The table we put together listed the work function and surface energy of 9 films with (010) faces, all calculated with PBE in Quantum ESPRESSO 7.5.

```
crystal       crystal structure    film  work function (eV)  surface energy (J/m²)
Ni2SiGe(010)             P2_1/m   6.9 Å                4.65                   1.59
ZrHfSi2(010)             Pmc2_1  10.6 Å                3.87                   2.26
ZrCS(010)                  C2/m   7.2 Å                3.87                   1.22
SiC(010)                     Cm   4.2 Å                4.36                   1.40
WMoSi4(010)              P2_1/m   4.6 Å                4.41                   2.18
W3Mo2(010)                 Fmmm   4.5 Å                4.55                   2.96
NiPtSn2(010)               Pnnm  10.6 Å                4.31                   0.95
Ti5Nb(010)                   Cm   5.7 Å                3.42                   1.91
ZrSiC2(010)              Pmc2_1  18.7 Å                3.33                   1.84
```

- Of all the crystals, Ni2SiGe(010) had the largest work function, 4.65 eV, and ZrSiC2(010) had the smallest work function, 3.33 eV.
- We looked for a link between surface energy and work function and, for these crystals, did not find a clear one.
- Averaged over the 3 crystals that contain zirconium, the work function came to 3.69 eV, and over the rest to 4.28 eV.